The following table collects calculated elastic constant C12, elastic constant C11, elastic constant C13 and formation energy for 7 crystals that contain oxygen. We obtain them with SevenNet-0 in SevenNet 0.13.0.

| crystal | structure | C12 (GPa) | C11 (GPa) | C13 (GPa) | formation energy (eV/atom) |
|---|---|---|---|---|---|
| Rb2ZnSeSO6 | R-3m | 66 | 74 | 19.2 | -1.444 |
| LaAgO2 | R-3m | 62 | 129 | 58.6 | -2.238 |
| Ce2AsO2 | I4/mmm | 67 | 160 | 46.2 | -2.716 |
| LaLuO3 | P3m1 | 152 | 183 | 75.3 | -3.507 |
| PbSb2O6 | P-31m | 93 | 196 | 50.4 | -1.466 |
| MgTiO3 | R32 | 126 | 261 | 103.8 | -2.955 |
| Sr2ZrTaO6 | P4/mmm | 80 | 317 | 84.1 | -3.050 |

Of all entries, Rb2ZnSeSO6 has the highest formation energy, at -1.444 eV/atom, and LaLuO3 the lowest formation energy, at -3.507 eV/atom. In most cases, a crystal with a higher formation energy shows a lower elastic constant C13. The tendency does not hold for MgTiO3 and LaLuO3. Although MgTiO3 has a higher formation energy (-2.955 eV/atom against -3.507 eV/atom), its elastic constant C13 is higher than that of LaLuO3 (103.8 GPa against 75.3 GPa).